Table of minimum direct gaps for crystals of 5 elements

Here are 9 crystals of 5 elements with their minimum direct gaps, calculated with WC using Quantum ESPRESSO. These calculations start from structures that had already been relaxed with PBE. The average atomic mass column needs no calculation beyond the formula itself.

| crystal | mean atomic mass (u) | minimum direct gap (eV) |
|---|---|---|
| CuAu2TeS3I (Cm) | 101.0 | 0.692 |
| Cs2GaTlI3F3 (R3m) | 97.8 | 1.217 |
| Li2CuTeS3I (Cm) | 53.5 | 1.280 |
| Al2Cu2SbPCl2 (C2) | 50.6 | 1.497 |
| Cs2GaTlCl3F3 (R3m) | 70.3 | 1.711 |
| KNaNbSbO6 (Pmmm) | 37.3 | 2.002 |
| Sc2AlGaB2N6 (Cm) | 24.4 | 2.212 |
| YScAlBiO6 (R3) | 46.6 | 2.588 |
| ScAlGaBiO6 (R3) | 44.7 | 3.091 |

There is a tendency for a larger minimum direct gap to come with a lower mean atomic mass. YScAlBiO6 doesn't follow this. Its minimum direct gap is larger than that of KNaNbSbO6 (2.588 eV against 2.002 eV), yet its mean atomic mass, 46.6 u, is higher than the 37.3 u of KNaNbSbO6. ScAlGaBiO6 has the largest minimum direct gap in the table, at 3.091 eV, and CuAu2TeS3I the smallest, at 0.692 eV. Taking the 3 crystals that contain scandium, the mean minimum direct gap is 2.630 eV, against 1.400 eV for the rest. Keep in mind that some of these crystals exist only on paper, and the calculations say nothing about whether each one can be made.